Take 14 antimony-doped crystals that contain sulfur. Their distance to the site's neighbours and substitution energy, as listed below, were obtained from PET-OMat-S calculations in UPET.

```
crystal      crystal structure                             defect  mean distance to neighbours (Å)  substitution energy (eV)
MoS2                         –  Sb-doped, sheet, cell of 36 atoms                           2.6145                      5.10
Mg2Zn2BeS5                 R3m         Sb-doped, cell of 40 atoms                           2.4833                      3.40
Sr2SeS                  P4/mmm         Sb-doped, cell of 32 atoms                           3.1692                      3.37
RbLiS                   P4/nmm         Sb-doped, cell of 24 atoms                           2.8683                      3.24
ZnS                        R3m         Sb-doped, cell of 30 atoms                           2.5578                      3.05
TaS2                         –  Sb-doped, sheet, cell of 36 atoms                           2.5530                      2.97
Zn5Be2Se3S4                R3m         Sb-doped, cell of 42 atoms                           2.4939                      2.78
MgPbSeS                    R3m         Sb-doped, cell of 28 atoms                           2.9290                      2.31
CdSO4                   Pmn2_1         Sb-doped, cell of 24 atoms                           2.4752                      2.01
Cr2CdS4                 spinel         Sb-doped, cell of 28 atoms                           2.6123                      1.92
SiSn3S8                      –  Sb-doped, sheet, cell of 24 atoms                           2.6599                      0.93
Ga2FeS4                      –  Sb-doped, sheet, cell of 28 atoms                           2.6800                      0.63
InCo3SnS2                 R-3m         Sb-doped, cell of 28 atoms                           2.6530                      0.43
CuAsS                     Pnma         Sb-doped, cell of 24 atoms                           2.6123                      0.13
```

Sb-doped MoS2 has the highest substitution energy here, 5.10 eV. Sb-doped CuAsS has the lowest, 0.13 eV. The substitution energy and the distance to the site's neighbours do not track each other here. Knowing one tells you little about the other. The substitution energy of Sb-doped Mg2Zn2BeS5 is 3.40 eV. That of Sb-doped Sr2SeS is 3.37 eV, nearly the same. But their distance to the site's neighbours values, 2.4833 Å and 3.1692 Å, are clearly apart.